This table reports the densities of states near the Fermi level of 15 crystals of two elements, calculated with PBE using ABINIT 10.8.3. The geometries used here come from an earlier relaxation with PBEsol. No calculation is involved in the mean atomic mass, which follows from the composition given by the formula.

```
crystal  structure  DOS within 0.2 eV of the Fermi level (states/eV per atom)  mean atomic mass (u)
MoC       P6_3/mmc                                                       0.33                    54
TaAl          C2/m                                                       0.55                   104
Ti3W          P2/m                                                       1.43                    82
RuMo          Amm2                                                       1.10                    99
RuGe     NiAs type                                                       0.58                    87
HfTi          R-3m                                                       1.61                   113
NbC           P3m1                                                       0.77                    52
ZrHf3         Pmm2                                                       0.81                   157
TiTa          Pmm2                                                       1.27                   114
V3Si         Pm-3n                                                       1.50                    45
Al4Rh3          Cm                                                       0.37                    60
ZrP2        P6/mmm                                                       0.59                    51
Al2Re    CdI2 type                                                       0.24                    80
AlCd     CsCl type                                                       0.42                    70
W3Mo2         Fmmm                                                       0.51                   149
```

- Within this set, the density of states near the Fermi level does not follow the mean atomic mass in any obvious way.
- Across the table, the density of states near the Fermi level ranges from 0.24 states/eV per atom for Al2Re to 1.61 states/eV per atom for HfTi.
- On average, crystals that contain titanium (3 of them) show a density of states near the Fermi level of 1.44 states/eV per atom, and the others one of 0.65 states/eV per atom.